# Calculated values of mean nearest-neighbour distance and net spin moment per atom for crystals that contain cobalt

For 16 crystals that contain cobalt, the table gives the mean nearest-neighbour distance and net spin moment per atom as we calculate them with PBE, using SIESTA.

\begin{tabular}{lrr}
\hline
crystal & mean nearest-neighbour distance (Å) & net moment per atom (μB) \\
\hline
MgCo2O3 (Cmc2\_1) & 1.9341 & 1.00 \\
CaLi9Co2 (P6/mmm) & 2.6400 & 0.25 \\
Fe2CoNi (P4/mmm) & 2.4721 & 2.03 \\
Al2CoRh (P4/mmm) & 2.5484 & 0.05 \\
CoCu3 (Pmmm) & 2.4924 & 0.39 \\
CaCoSO (Cmcm) & 2.1729 & 0.70 \\
Fe4Co2NiPt (C2/m) & 2.5368 & 1.87 \\
CoS2 (Pa-3) & 2.2354 & 0.32 \\
TaAlCo2 (P4/mmm) & 2.5325 & 0.45 \\
CoPt (CsCl type) & 2.6114 & 1.17 \\
CoIr (P4/mmm) & 2.5961 & 0.58 \\
Co2Cu (P4/mmm) & 2.3760 & 1.20 \\
VCo4Si10 (I4/mmm) & 2.3396 & 0.05 \\
ZnFeCoSi (F-43m) & 2.5093 & 0.94 \\
Ti2MnCo (P4/mmm) & 2.5667 & 0.04 \\
TiCo (CsCl type) & 2.5828 & 0.42 \\
\hline
\end{tabular}

Fe2CoNi has the largest net spin moment per atom in the table, 2.03 μB, and Ti2MnCo has the smallest net spin moment per atom, 0.04 μB. The net spin moment per atom does not follow the mean nearest-neighbour distance in any clear way in this set. We find nearly the same mean nearest-neighbour distance for Fe4Co2NiPt and TaAlCo2, 2.5368 Å and 2.5325 Å, while their values of net spin moment per atom, 1.87 μB and 0.45 μB, differ clearly.